### Maximum atomic spin moment and defect formation energy for nitrogen vacancies in crystals that contain nitrogen

This page gathers maximum atomic spin moment and defect formation energy for 13 nitrogen vacancies in crystals that contain nitrogen. None of these numbers are measured. They come from PBE calculations run in Quantum ESPRESSO.

| crystal | crystal structure | defect | max. spin moment of an atom (μB) | defect formation energy (eV) |
|---|---|---|---|---|
| CrN | I4/mmm | N vacancy, cell of 31 atoms | 2.091 | 0.33 |
| ZrTiCrN3 | P3m1 | N vacancy (next to 3 Ti and 3 Zr), cell of 23 atoms | 2.070 | 2.82 |
| Nb2VN3 | Pmn2_1 | N vacancy (next to 4 Nb and 2 V), cell of 23 atoms | 0.332 | 3.97 |
| AlBN2 | R3m | N vacancy (next to 1 B), cell of 27 atoms | 0.164 | 4.26 |
| Si2GeN4 | Pm | N vacancy (site 2 of 8), cell of 27 atoms | 0.088 | 3.87 |
| Si3Ge3N8 | R3 | N vacancy (next to 1 Ge and 2 Si), cell of 27 atoms | 0.088 | 3.84 |
| LiSiNO | Pca2_1 | N vacancy, cell of 31 atoms | 0.067 | 5.33 |
| Al3Ga2InN6 | Cm | N vacancy (next to 3 Al and 1 Ga), cell of 35 atoms | 0.067 | 4.77 |
| BN | I-4m2 | N vacancy, −2% biaxial strain in the (001) plane, cell of 31 atoms | 0.065 | 7.18 |
| YAl2GaN4 | P3m1 | N vacancy (next to 1 Al), cell of 31 atoms | 0.049 | 3.31 |
| LaSc3N4 | Cmmm | N vacancy (next to 2 La and 4 Sc), cell of 31 atoms | 0.035 | 2.11 |
| Al2GaN3 | Cm | N vacancy (site 3 of 6), cell of 35 atoms | 0.026 | 5.87 |
| AlN | zinc blende | N vacancy, cell of 53 atoms | 0.014 | 2.87 |

Sorting by maximum atomic spin moment does not bring any clear order into defect formation energy for this set.

For the defect energies, atoms are exchanged with the pure elements, and the defects are neutral.